Films with (001) faces that contain aluminium: calculated surface energy and work function

The table below lists the surface energy and work function of 6 films with (001) faces that contain aluminium. All values were calculated with LDA in VASP.

```json
[
  {"crystal": "TiAl2(001)", "crystal structure": "I4_1/amd", "film": "12.0 Å", "surface energy (J/m²)": 1.8, "work function (eV)": 4.480},
  {"crystal": "Al5Ag(001)", "crystal structure": "P2/m", "film": "13.9 Å", "surface energy (J/m²)": 1.0, "work function (eV)": 4.206},
  {"crystal": "AlRu(001)", "crystal structure": "P2_13", "film": "9.5 Å", "surface energy (J/m²)": 2.5, "work function (eV)": 4.771},
  {"crystal": "Al5Cu(001)", "crystal structure": "P2/m", "film": "13.3 Å", "surface energy (J/m²)": 1.0, "work function (eV)": 4.310},
  {"crystal": "Al5Co2(001)", "crystal structure": "C2/m", "film": "17.8 Å", "surface energy (J/m²)": 1.6, "work function (eV)": 4.270},
  {"crystal": "Al(001)", "crystal structure": "fcc", "film": "16.1 Å", "surface energy (J/m²)": 1.1, "work function (eV)": 4.424}
]
```

Looking down the table, one sees that the surface energy mostly follows the work function: crystals with a larger work function usually have a higher surface energy. Al5Cu(001) is an exception to this trend: its work function is larger than that of Al5Co2(001) (4.310 eV against 4.270 eV), yet its surface energy is lower (1.0 J/m² against 1.6 J/m²).